Computed surface energy, work function and density of states near the Fermi level of selected films that contain palladium

This table lists the surface energy, work function and density of states near the Fermi level of 10 films that contain palladium, calculated with LDA in Quantum ESPRESSO.

```
crystal         crystal structure    film  surface energy (J/m²)  work function (eV)  DOS within 0.2 eV of the Fermi level (states/eV per atom)
NiPd(10-10)                  R-3m   6.1 Å                    2.2               5.347                                                        1.7
Pd4S(100)                 P-42_1c   5.1 Å                    1.4               5.400                                                        1.0
CoHgPd2O4(100)               C2/m  17.7 Å                    2.1               4.500                                                        0.6
PdPt(100)                  P4/nmm   8.2 Å                    2.4               5.521                                                        2.0
PdSb(10-10)             NiAs type  14.1 Å                    0.9               4.829                                                        0.5
MnPdGe(10-10)               P-62m   4.0 Å                    1.8               4.811                                                        0.7
LaPd2As2(100)              I4/mmm  12.7 Å                    1.3               4.087                                                        0.4
Al3NiPd(11-20)               P3m1   4.1 Å                    1.8               4.849                                                        0.5
Pd3Ir(10-10)                P-3m1   7.0 Å                    2.1               5.643                                                        1.7
InPd2As(100)               Pmn2_1   7.1 Å                    1.3               4.849                                                        0.4
```

As a tendency, the density of states near the Fermi level is higher for crystals whose surface energy is higher. The tendency does not hold for CoHgPd2O4(100) and Pd4S(100). Although the surface energy of CoHgPd2O4(100) is higher (2.1 J/m² compared with 1.4 J/m²), its density of states near the Fermi level, 0.6 states/eV per atom, is lower than that of Pd4S(100), 1.0 states/eV per atom.